## Results for point defects in crystals that contain aluminium: distance to the site's neighbours and change in volume per atom

The following table contains calculated distance to the site's neighbours and change in volume per atom for 13 point defects in crystals that contain aluminium. The calculations were done with PET-OMAD-S in UPET 0.3.1.

| crystal | crystal structure | defect | mean distance to neighbours (Å) | change in volume (%) |
|---|---|---|---|---|
| Ti3Al2Mo3C4 | P3m1 | 12.5% Sn | 2.916 | 0.9 |
| ScAl3 | P4/mmm | 8.33% Ge, −1.5% biaxial strain in the (001) plane | 2.877 | 0.2 |
| AlCu3Ag3Sn | Pm | Zn-doped, cell of 32 atoms | 2.825 | 0.7 |
| Al4CuRu | R-3m | Sn-doped, cell of 24 atoms | 2.815 | 1.2 |
| Al4CuPt3 | R3 | 25% Sn | 2.764 | 8.2 |
| Al2Ga3Sb5 | I-4m2 | 4% Bi | 2.715 | 0.4 |
| Al3GaBiAs3 | R3m | Sn-doped, cell of 32 atoms | 2.638 | 1.6 |
| AlGaSbAs | R3m | Ge-doped, cell of 28 atoms | 2.571 | 0.4 |
| Al2CdSe4 | I4_1/amd | Ag-doped, cell of 28 atoms | 2.554 | -0.8 |
| AlIn2Sb2As | Imm2 | Zn-doped, −4.5% biaxial strain in the (001) plane, cell of 30 atoms | 2.546 | 0.0 |
| Al7GaN8 | Cm | 12.5% Si | 2.304 | 10.1 |
| Ti3AlC2 | P6_3/mmc | 16.7% Nb | 2.138 | 0.9 |
| AlB2Sb2As | P3m1 | Ge-doped, cell of 24 atoms | 2.047 | 0.0 |

For these crystals, knowing the change in volume per atom says little about the distance to the site's neighbours.